For 15 point defects in crystals that contain oxygen, the maximum atomic spin moment and gap between filled and empty levels given here were computed at the B3LYP level using the unnamed code. All calculations start from structures relaxed with PBEsol.

\begin{tabular}{lrrrr}
\hline
crystal & crystal structure & defect & max. spin moment of an atom (μB) & gap between filled and empty levels (eV) \\
\hline
LaFeBi2O6 & R3 & Ge-doped, cell of 30 atoms & 3.978 & 1.555 \\
ScInSi2O7 & C2 & Pb-doped, cell of 44 atoms & 0.172 & 1.521 \\
Ti2AlCuO6 & R3 & Al vacancy, cell of 39 atoms & 0.741 & 0.902 \\
BaSrZrTiO6 & P4\_2/m & V-doped, cell of 40 atoms & 0.757 & 3.026 \\
Na4SnO4 & P-1 & Sn vacancy, cell of 35 atoms & 0.894 & 2.496 \\
LaYAl2O6 & R32 & Al vacancy, cell of 39 atoms & 0.505 & 1.324 \\
ScAlGa2O6 & R3 & Al vacancy, cell of 39 atoms & 0.493 & 1.753 \\
MnSeO4 & Cmcm & Mn-on-Se antisite, cell of 36 atoms & 3.989 & 0.715 \\
K2TaSbO6 & Fm-3m & middle pair of N dopants, cell of 40 atoms & 1.323 & 1.948 \\
LuV4AgO12 & P-1 & V interstitial, cell of 37 atoms & 0.852 & 1.468 \\
Mg5ZnO6 & Amm2 & Au-doped, cell of 48 atoms & 0.444 & 2.199 \\
KBe2BO3F2 & R32 & F vacancy, cell of 35 atoms & 0.056 & 1.823 \\
HfTi2VO8 & P2 & La-doped, cell of 48 atoms & 0.747 & 0.964 \\
Si3GeO8 & Immm & Bi-doped, cell of 48 atoms & 0.160 & 1.313 \\
MgCr2O4 & I4\_1/amd & Cr-on-Mg antisite, cell of 28 atoms & 2.879 & 2.399 \\
\hline
\end{tabular}

The maximum atomic spin moment and the gap between filled and empty levels appear to be unrelated for the crystals considered here. For V-doped BaSrZrTiO6 the maximum atomic spin moment is 0.757 μB and the gap between filled and empty levels 3.026 eV. For La-doped HfTi2VO8 the values are 0.747 μB and 0.964 eV, so only the gap between filled and empty levels differs appreciably.